Computed band gap and electron affinity of films with (11-20) faces that contain sulfur

The table lists the band gap and electron affinity of 9 films with (11-20) faces that contain sulfur, which we calculate with PBE in Quantum ESPRESSO 7.5.

<table>
<tr><th>crystal</th><th>crystal structure</th><th>film</th><th>band gap (eV)</th><th>electron affinity (eV)</th></tr>
<tr><td>NaBiSeS(11-20)</td><td>R3m</td><td>6.2 Å</td><td>0.794</td><td>3.94</td></tr>
<tr><td>LiNbS3(11-20)</td><td>R3c</td><td>6.3 Å</td><td>1.141</td><td>4.97</td></tr>
<tr><td>Zn2CdHgS4(11-20)</td><td>P3m1</td><td>6.0 Å</td><td>1.905</td><td>4.18</td></tr>
<tr><td>NaSbSeS(11-20)</td><td>R3m</td><td>6.1 Å</td><td>0.733</td><td>4.01</td></tr>
<tr><td>Y2Se2S(11-20)</td><td>P-6m2</td><td>6.6 Å</td><td>0.293</td><td>3.39</td></tr>
<tr><td>KBiS2(11-20)</td><td>R-3m</td><td>4.2 Å</td><td>2.354</td><td>2.20</td></tr>
<tr><td>ZnHgSeS(11-20)</td><td>R3m</td><td>4.1 Å</td><td>1.678</td><td>4.10</td></tr>
<tr><td>Cd5SeS4(11-20)</td><td>R3m</td><td>4.2 Å</td><td>2.024</td><td>3.92</td></tr>
<tr><td>CdS(11-20)</td><td>–</td><td>8 Å, S at the surface</td><td>1.818</td><td>4.31</td></tr>
</table>

The electron affinity does not follow the band gap in any clear way here. LiNbS3(11-20) shows the largest electron affinity in the table (4.97 eV), while KBiS2(11-20) shows the smallest (2.20 eV).